### Computed minimum direct gaps of crystals that contain germanium

The table contains 20 crystals that contain germanium together with their minimum direct gaps, which were calculated with LDA in SIESTA. The crystal structures used here had been relaxed beforehand with r2SCAN. The mean atomic mass in the table was not a result of the calculations but followed directly from the formula of each crystal.

```
crystal,structure,mean atomic mass (u),minimum direct gap (eV)
HfGe2N4,R3m,54.25,0.986
Ca2Ge,Pnma,50.93,0.310
CdGe2SnO7,C2,44.40,1.883
TiGeO4,I4_1/a,30.75,2.650
TiGeO4,P-4m2,30.75,1.985
Sc2GeTe3Se,Imm2,89.19,0.329
ZrGeO4,P-4m2,37.98,0.999
Sr2HfGeO6,Fm-3m,52.24,4.424
Si3Ge3N8,Imm2,29.59,1.972
CdGeP2,I-42d,61.75,0.754
K2GePbO4,C2,52.75,2.921
Si3GeSn2N8,Pm,36.17,1.891
Si7Ge,Amm2,33.65,0.550
HfGeO4,P-4m2,52.52,1.100
GeO2,I4/mmm,34.88,2.683
Ge4SnTe4Se,R3m,99.86,0.689
Zr4NiPt3Ge4,R3m,108.28,1.282
CsNaGe2Br6,Pm,78.06,2.954
Zr3GeO8,Pmmm,39.52,0.958
Mg2CdGeO4,Cm,37.21,1.045
```

The minimum direct gap and the mean atomic mass did not appear to be related in any clear way.